Crystals of space group P-1 that contain sulfur and their calculated lattice parameter a and density

Below, lattice parameter a and density for 7 crystals of space group P-1 that contain sulfur. All of it was calculated in VASP 6.6.1 at the PBE level.

```
crystal	a (Å)	density (g/cm³)
Pb10TeSeS8	7.45	7.5
CsSb2S4	6.73	3.8
RbSb2S4	6.71	3.6
Mo6PbSe4S4	6.69	6.6
CuWS4	5.58	5.3
NiPdH4S2O10	5.03	3.3
SiGeS4O12	4.88	2.9
```

The largest lattice parameter a belongs to Pb10TeSeS8, at 7.45 Å, and the smallest lattice parameter a to SiGeS4O12, at 4.88 Å. A larger lattice parameter a usually comes with a higher density here, with some exceptions. Take CsSb2S4 and Mo6PbSe4S4: the lattice parameter a is larger for CsSb2S4 (6.73 Å against 6.69 Å), but the density is lower (3.8 g/cm³ against 6.6 g/cm³). A further case that does not fit is RbSb2S4 against CuWS4. Here RbSb2S4 has the larger lattice parameter a, 6.71 Å to 5.58 Å, but its density is lower, 3.6 g/cm³ to 5.3 g/cm³. The lattice parameter a barely separates CsSb2S4 (6.73 Å) from Mo6PbSe4S4 (6.69 Å). The density does: 3.8 g/cm³ against 6.6 g/cm³.